## Worked example with films with (110) faces and their work function and density of states near the Fermi level

Each row of the table below is one of 14 films with (110) faces. The columns give the work function and density of states near the Fermi level, which we calculated with LDA in VASP 6.6.1. All structures had been relaxed with PBEsol before we ran the calculations described here.

| crystal | crystal structure | film | work function (eV) | DOS within 0.2 eV of the Fermi level (states/eV per atom) |
|---|---|---|---|---|
| FeNi2Pt(110) | Pmmm | 4.2 Å | 5.476 | 1.19 |
| NbRh(110) | – | 8 Å, Rh at the surface | 4.688 | 1.16 |
| Ta2W(110) | – | 14 Å, W at the surface | 4.970 | 1.14 |
| Fe2PdPt(110) | Pmmm | 4.3 Å | 5.281 | 1.03 |
| Zr2Hf2ZnCd(110) | – | 9 Å, Cd at the surface | 4.456 | 0.95 |
| TiAlRu2(110) | Heusler | 8.5 Å | 4.894 | 0.72 |
| AlCo(110) | CsCl type | 8.0 Å | 5.096 | 0.71 |
| TiVSi2Ge2(110) | F222 | 10.3 Å | 4.370 | 0.68 |
| CoSi2(110) | fluorite | 3.8 Å | 5.020 | 0.62 |
| LaPbSe2(110) | – | 8 Å, Pb at the surface | 3.918 | 0.59 |
| TiNbGe4(110) | F222 | 4.3 Å | 4.607 | 0.56 |
| LiPd2Ge(110) | Heusler | 6.4 Å | 4.301 | 0.46 |
| In2Te(110) | – | 12 Å, In at the surface | 4.439 | 0.37 |
| YBi(110) | rock salt | 13.2 Å | 4.102 | 0.28 |

Of all the crystals, FeNi2Pt(110) had the highest density of states near the Fermi level (1.19 states/eV per atom), while YBi(110) had the lowest (0.28 states/eV per atom). Next we compared the density of states near the Fermi level with the work function. Crystals with a higher density of states near the Fermi level mostly had a larger work function as well, though not in every case. Not all crystals followed this. Compared with AlCo(110), NbRh(110) had a higher density of states near the Fermi level, 1.16 states/eV per atom against 0.71 states/eV per atom, and still a smaller work function, 4.688 eV against 5.096 eV. A second case that broke the pattern involved Zr2Hf2ZnCd(110) and CoSi2(110). For Zr2Hf2ZnCd(110) we obtained a density of states near the Fermi level of 0.95 states/eV per atom and a work function of 4.456 eV, and for CoSi2(110) a density of states near the Fermi level of 0.62 states/eV per atom and a work function of 5.020 eV. So Zr2Hf2ZnCd(110) had the higher density of states near the Fermi level, but its work function was smaller.